Elastic constant C44 and elastic constant C12 for a set of crystals of space group P31m

Below are the elastic constant C44 and elastic constant C12 of 8 crystals of space group P31m. They come from PET-MAD-S 1.6 calculations in UPET 0.3.1.

| crystal | C44 (GPa) | C12 (GPa) |
|---|---|---|
| TiWN | 123.5 | 169.38 |
| Al5GaN6 | 112.5 | 119.86 |
| YIn5N6 | 47.5 | 106.36 |
| Si2SnC | 60.4 | 64.00 |
| Al3Ga2InP6 | 36.9 | 53.21 |
| Ga5SbAs6 | 18.3 | 49.68 |
| Ga6SbAs5 | 32.1 | 39.28 |
| Mg3TeS2 | 15.5 | 38.56 |

The highest elastic constant C12 in the table belongs to TiWN (169.38 GPa). The lowest elastic constant C12 belongs to Mg3TeS2 (38.56 GPa). The elastic constant C44 largely follows the elastic constant C12. Crystals with a higher elastic constant C12 mostly show a higher elastic constant C44. An exception is YIn5N6. Its elastic constant C12 of 106.36 GPa is higher than the 64.00 GPa of Si2SnC. Its elastic constant C44 of 47.5 GPa is lower than the 60.4 GPa of Si2SnC. The mean elastic constant C12 is 131.87 GPa among the 3 crystals that contain nitrogen and 48.95 GPa among the remaining ones.